For 15 films that contain oxygen, the band gap and surface energy shown below come from calculations with PBEsol, run in SIESTA.

```
crystal        crystal structure    film  band gap (eV)  surface energy (J/m²)
NbFeO4(010)                 Cmmm  10.1 Å          0.000                  0.509
Ba2CuO3(001)                Immm  19.5 Å          0.000                  0.548
InCuO2(11-20)               P3m1   5.2 Å          0.000                  0.860
CdO(001)               rock salt  11.8 Å          0.000                  0.862
Mo2As2O(0001)               R-3m   6.3 Å          0.000                  0.898
GeO2(0001)                P3_221   7.6 Å          2.544                  0.940
BaNiO3(11-20)             P6_3mc  11.2 Å          0.537                  1.034
SiGeO4(010)                 Cmmm  12.3 Å          2.227                  1.161
YAlO3(11-20)                P3m1   8.3 Å          2.877                  1.194
LaYO3(11-20)               P-3m1   7.6 Å          3.195                  1.299
GaAgO2(10-10)               R-3m   5.2 Å          0.000                  1.345
MgZn3O4(100)                Imm2   6.9 Å          1.524                  1.402
Sc2O3(10-11)                R-3c   4.4 Å          2.986                  1.548
SnO2(001)                 rutile   6.4 Å          0.554                  1.814
Mg2SiO4(010)                Pbam   4.4 Å          2.946                  2.139
```

Mg2SiO4(010) tops the list for surface energy with 2.139 J/m², while NbFeO4(010) comes last with 0.509 J/m². Where the band gap is larger, the surface energy is mostly higher too. GeO2(0001) and GaAgO2(10-10) go against this tendency. GeO2(0001) has the larger band gap (2.544 eV against 0.000 eV), yet its surface energy is lower than that of GaAgO2(10-10): 0.940 J/m² compared with 1.345 J/m².